Below are change in volume per atom and distance to the site's neighbours for 6 point defects in crystals that contain strontium. The values were computed with PBEsol, using ABINIT.

| crystal | crystal structure | defect | change in volume (%) | mean distance to neighbours (Å) |
|---|---|---|---|---|
| Sr2Co2O5 | P4/mmm | 20% N | 0.0 | 1.7508 |
| SrAlGeH | P3m1 | Hg-doped, cell of 72 atoms | 0.5 | 2.1274 |
| Sr6SiGeO2 | Imm2 | 25% N | 1.2 | 2.5024 |
| Sr2N | R-3m | 25% B | 6.0 | 2.7466 |
| SrO | rock salt | Se-doped, cell of 32 atoms | 4.9 | 2.8031 |
| SrF2 | fluorite | In-doped, cell of 24 atoms | -0.8 | 2.4586 |

Distance to the site's neighbours: maximum 2.8031 Å (Se-doped SrO), minimum 1.7508 Å (Sr2Co2O5 with 20% N). The table shows a tendency toward a larger change in volume per atom in crystals with a larger distance to the site's neighbours. Against the tendency: distance to the site's neighbours 2.8031 Å for Se-doped SrO and 2.7466 Å for Sr2N with 25% B, change in volume per atom 4.9 % and 6.0 %. The change in volume per atom of Se-doped SrO is thus smaller despite its larger distance to the site's neighbours.